Computed density of states near the Fermi level and work function, films with (110) faces

Given: the density of states near the Fermi level and work function of 9 films with (110) faces, as calculated with PBE in PySCF 2.15.1. Structures: relaxed with PBEsol before the calculations reported here.

| crystal | crystal structure | film | DOS within 0.2 eV of the Fermi level (states/eV per atom) | work function (eV) |
|---|---|---|---|---|
| HfW(110) | CsCl type | 9.3 Å | 1.4 | 4.421 |
| Ta(110) | – | 14 Å, Ta at the surface | 1.2 | 4.954 |
| IrRu(110) | P4/mmm | 7.6 Å | 1.1 | 5.334 |
| Ta2Au(110) | – | 14 Å, Au at the surface | 1.0 | 4.375 |
| W(110) | bcc | 4.5 Å | 0.9 | 4.673 |
| AgW2(110) | – | 13 Å, Ag at the surface | 0.6 | 4.441 |
| CdAgSb(110) | half-Heusler | 6.9 Å | 0.4 | 4.455 |
| LaSb(110) | rock salt | 11.4 Å | 0.4 | 3.571 |
| Au(110) | – | 13 Å, Au at the surface | 0.3 | 4.978 |

The density of states near the Fermi level ranges from 0.3 states/eV per atom for Au(110) to 1.4 states/eV per atom for HfW(110). In this table, density of states near the Fermi level and work function show no clear relation.